Lattice parameter a, density and lattice parameter b for a set of crystals of space group P2 that contain oxygen

Here you find 6 crystals of space group P2 that contain oxygen with their lattice parameter a, density and lattice parameter b, all calculated with r2SCAN+rVV10 using the unnamed plane-wave code.

| crystal | a (Å) | density (g/cm³) | b (Å) |
|---|---|---|---|
| SiSn2PbO8 | 4.603 | 7.516 | 5.639 |
| HfSiSn2O8 | 4.616 | 7.348 | 5.555 |
| MgMnW2O8 | 4.713 | 7.201 | 5.692 |
| SiGeSn2O8 | 4.496 | 6.478 | 5.431 |
| SnSiO4 | 5.683 | 4.120 | 4.863 |
| TiSi3Sn2O12 | 5.677 | 3.613 | 4.970 |

Of all entries, SiSn2PbO8 has the highest density, at 7.516 g/cm³, and TiSi3Sn2O12 the lowest, at 3.613 g/cm³. I see a tendency for density and lattice parameter b to go up together, with some exceptions. There are exceptions, such as SiSn2PbO8 and MgMnW2O8: SiSn2PbO8 has the higher density (7.516 g/cm³ against 7.201 g/cm³), yet its lattice parameter b is smaller (5.639 Å against 5.692 Å).